**Crystals that contain yttrium and their minimum direct gaps**

We used Quantum ESPRESSO with BLYP to calculate the minimum direct gaps of 6 crystals that contain yttrium. The table shows the values. All structures were first relaxed with PBE. The column for mean atomic mass is derived from the formula alone.

\begin{tabular}{lrrr}
\hline
crystal & structure & mean atomic mass (u) & minimum direct gap (eV) \\
\hline
YScSi2O7 & C2/m & 27.46 & 4.555 \\
Y2AlBN4 & Cm & 33.95 & 2.334 \\
Y2SiGeO7 & Pm & 35.50 & 4.277 \\
YAlN2 & I4\_1/amd & 35.98 & 1.367 \\
Y2ScInO6 & R3 & 43.36 & 3.921 \\
YInN2 & I4\_1/amd & 57.94 & 1.286 \\
\hline
\end{tabular}

Where the minimum direct gap is larger, the mean atomic mass is usually lower. The tendency does not hold for Y2SiGeO7 and Y2AlBN4. Although the minimum direct gap of Y2SiGeO7 is larger (4.277 eV against 2.334 eV), its mean atomic mass is higher (35.50 u against 33.95 u).